Density of states near the Fermi level, formation energy and lattice parameter a of crystals of space group P-6m2 that contain tin

I ran vdW-DF-cx calculations in VASP for 6 crystals of space group P-6m2 that contain tin. The table gives their density of states near the Fermi level, formation energy and lattice parameter a.

```
crystal	DOS within 0.2 eV of the Fermi level (states/eV per atom)	formation energy (eV/atom)	a (Å)
AgPd2Sn	0.4	-0.1461	3.985
In2AuSn	0.4	-0.0453	3.485
AgAu2Sn	0.5	0.0197	4.179
Ag2AuSn	0.3	0.0510	3.057
Cu2AgSn	0.4	0.1800	4.091
ZnSnN2	0.3	0.6591	3.448
```

The largest lattice parameter a belongs to AgAu2Sn, with 4.179 Å. The smallest belongs to Ag2AuSn, with 3.057 Å. Crystals with a higher density of states near the Fermi level mostly have a larger lattice parameter a as well. It is a tendency, not a strict rule.